Table: effective electron masses for crystals of four elements

I calculated the effective electron masses of 15 crystals of four elements with PBE in GPAW 26.7.0. The results are in the table. The structures used here were relaxed beforehand with PBEsol. The mean atomic mass is not an output of the calculations but is fixed by the formula.

| crystal | electron mass (mₑ) | mean atomic mass (u) |
|---|---|---|
| ZrHfSi2O8 (I-4) | 8.05 | 38 |
| BaTi2SnO6 (Imm2) | 0.90 | 45 |
| HfTiPb2O6 (Amm2) | 0.68 | 74 |
| BaSrTi2O6 (Imm2) | 0.65 | 42 |
| Hf2SiGeO8 (Cmm2) | 0.62 | 49 |
| Na2TaNbO6 (P4/m) | 0.43 | 42 |
| ScPb2BiO6 (Fm-3m) | 0.41 | 76 |
| ScAl2GaO6 (Cm) | 0.40 | 26 |
| HfSi2GeO8 (I-4m2) | 0.38 | 36 |
| RbBa2PCl2 (P-6m2) | 0.37 | 77 |
| Si3GeSn2N8 (Pm) | 0.33 | 36 |
| Si2Ge3SnN8 (Pm) | 0.31 | 36 |
| ScAl2GaN4 (P-42m) | 0.31 | 28 |
| MgZnCd2Te4 (P3m1) | 0.10 | 103 |
| Ga2InAs2P (Imm2) | 0.04 | 73 |

For this set, the effective electron mass and the mean atomic mass appear unrelated. Split the table by whether the crystals contain hafnium: the 4 that do average 2.43 mₑ in effective electron mass, the others 0.39 mₑ. Whether each of these crystals can actually be made is not something these calculations show. Some are known only on paper.